Calculated minimum optical phonon frequency and lattice parameter a of crystals of space group P-4m2 that contain nitrogen

We calculated the minimum optical phonon frequency and lattice parameter a of 10 crystals of space group P-4m2 that contain nitrogen with LDA as implemented in VASP, and the table that follows reports the values obtained.

\begin{tabular}{lrr}
\hline
crystal & min. optical phonon at Γ (cm⁻¹) & a (Å) \\
\hline
AlBN2 & 431 & 2.7779 \\
B2PN & 407 & 2.8682 \\
B2AsN & 312 & 2.9521 \\
GaAlN2 & 257 & 3.1200 \\
InBN2 & 249 & 2.8962 \\
Al2PN & 213 & 3.4556 \\
GaInN2 & 150 & 3.3084 \\
Ga2PN & 129 & 3.4931 \\
In2PN & 86 & 3.8129 \\
In2SbN & 18 & 4.0144 \\
\hline
\end{tabular}

Crystals with a larger lattice parameter a tend to have a lower minimum optical phonon frequency, although the trend is not strict. An exception to the trend appears when B2AsN is compared with InBN2. The lattice parameter a of B2AsN, 2.9521 Å, is larger than that of InBN2, 2.8962 Å, and still its minimum optical phonon frequency is higher, 312 cm⁻¹ against 249 cm⁻¹. If only the 4 crystals that contain boron are considered, the average lattice parameter a is 2.8736 Å, whereas the other crystals give an average of 3.5341 Å.